Mean nearest-neighbour distance and formation energy of crystals that contain titanium

Listed: mean nearest-neighbour distance and formation energy of 19 crystals that contain titanium, computed with MACE-MPA-0+D3(BJ) in MACE. The mean atomic mass column is fixed by composition and is not a result of the calculations.

| crystal | mean atomic mass (u) | mean nearest-neighbour distance (Å) | formation energy (eV/atom) |
|---|---|---|---|
| ZrHfTiPb3O9 (Pm) | 72.2 | 2.0777 | -2.64 |
| ZrTiPb2O6 (Pmm2) | 64.9 | 2.0500 | -2.57 |
| ZrHf2Ti2S10 (C2) | 57.6 | 2.4591 | -1.55 |
| Ba4ZrHfTi2O12 (Amm2) | 55.3 | 2.1482 | -3.42 |
| Ti2SnPbO6 (P4/mmm) | 51.8 | 2.1295 | -2.45 |
| Sr2HfTiO6 (Fm-3m) | 49.8 | 2.1459 | -3.50 |
| Ba3ZrTi2O9 (P4mm) | 49.5 | 2.1621 | -3.35 |
| HfTiO4 (C2/m) | 48.4 | 1.9727 | -3.48 |
| HfTiO4 (Cmmm) | 48.4 | 1.9921 | -3.46 |
| RbTiCuN2 (P-4m2) | 45.0 | 2.1917 | -0.55 |
| Zr2HfTiO8 (Amm2) | 44.7 | 2.0099 | -3.47 |
| HfTi2SnO8 (P3m1) | 43.4 | 1.8363 | -2.73 |
| ZrHfTi2O8 (Pmm2) | 41.1 | 1.9962 | -3.33 |
| YTi2AgO6 (I-42m) | 38.9 | 2.0555 | -2.86 |
| TiSnO4 (Cmmm) | 38.4 | 1.9870 | -2.55 |
| Zr3TiO8 (Amm2) | 37.5 | 2.0143 | -3.42 |
| ZrTiO4 (P-4m2) | 33.8 | 1.9944 | -3.27 |
| TiO2 (P3_221) | 26.6 | 1.8253 | -3.08 |
| TiO2 (P2_1/c) | 26.6 | 1.9349 | -3.18 |

RbTiCuN2 has the highest formation energy in the table, at -0.55 eV/atom. Sr2HfTiO6 has the lowest, at -3.50 eV/atom. No consistent trend links the formation energy to the mean nearest-neighbour distance across these crystals.